Computed formation energy and volume per atom for crystals that contain bismuth

For 13 crystals that contain bismuth we calculated the formation energy and volume per atom with PBEsol, using VASP 6.6.1. The results are collected in the table below. Unlike the other columns, the mean atomic mass is obtained from the formula rather than from the calculations.

```
crystal      structure  formation energy (eV/atom)  mean atomic mass (u)  volume per atom (Å³)
Cd2Sn2Bi3Sb         C2                        0.09                151.37                36.512
Cs2LiBiBr6      P4/mmm                       -1.43                 96.12                35.915
RbZnBi          P4/nmm                       -0.24                119.94                32.164
BaSrBi6         P4/mmm                       -0.50                184.85                31.892
Bi2Se            P-3m1                       -0.17                165.64                30.064
Bi2AsTe3         P-3m1                       -0.01                145.95                29.972
Bi4Se3            R-3m                       -0.27                153.26                29.603
GaInBiP           P3m1                        0.06                106.12                28.130
LiZr2BiS6         Pmm2                       -1.09                 59.07                25.369
Cd2AgBiO4       Pmc2_1                       -0.80                 75.71                16.070
LaAl2Bi5O12         Cm                       -2.00                 71.49                14.736
CuBiC2O6           R-3                       -1.20                 39.25                11.396
Al3BiO6             R3                       -2.55                 38.59                10.002
```

The formation energy and the mean atomic mass broadly increase together across the table. The comparison of GaInBiP with BaSrBi6 runs counter to this trend. Although GaInBiP has the higher formation energy of the two (0.06 eV/atom against -0.50 eV/atom), its mean atomic mass is lower (106.12 u against 184.85 u).